Using the unnamed code with PBEsol, the maximum zone-centre phonon frequency without LO shift, mean nearest-neighbour distance, density and band gap were calculated for 10 crystals that contain barium, and the results are collected below.

```
crystal     structure  max. phonon at Γ, no LO shift (cm⁻¹)  mean nearest-neighbour distance (Å)  density (g/cm³)  band gap (eV)
Ba2LuSbO6       Fm-3m                                 745.9                                2.203            7.661            3.6
Ba2ZrGeO6       Fm-3m                                 748.0                                2.133            6.796            3.9
Ba2Nb2O7         C2/m                                 880.4                                1.986            4.323            4.3
BaSi2       CdI2 type                                 417.7                                2.696            4.381            0.0
Ba2TaBiO6       Fm-3m                                 803.8                                2.224            8.025            2.5
BaZr2PbO6      P4/mmm                                 738.0                                2.249            7.179            3.3
Ba6NO3F2         C2/m                                 330.4                                2.693            6.071            0.0
BaSn3      Cu3Au type                                 138.2                                3.454            7.033            0.0
BaSi2          P6/mmm                                 438.1                                2.720            4.438            0.0
BaCaO2           R-3m                                 537.7                                2.233            3.574            0.0
```

In general, the mean nearest-neighbour distance is smaller where the maximum zone-centre phonon frequency without LO shift is higher, although the trend is not strict. BaSi2 (P6/mmm) and Ba6NO3F2 run against this tendency. The maximum zone-centre phonon frequency without LO shift of BaSi2 (P6/mmm) is higher (438.1 cm⁻¹ against 330.4 cm⁻¹), yet its mean nearest-neighbour distance is larger (2.720 Å against 2.693 Å). Of all entries, the mean nearest-neighbour distance is largest for BaSn3, at 3.454 Å, and smallest for Ba2Nb2O7, at 1.986 Å.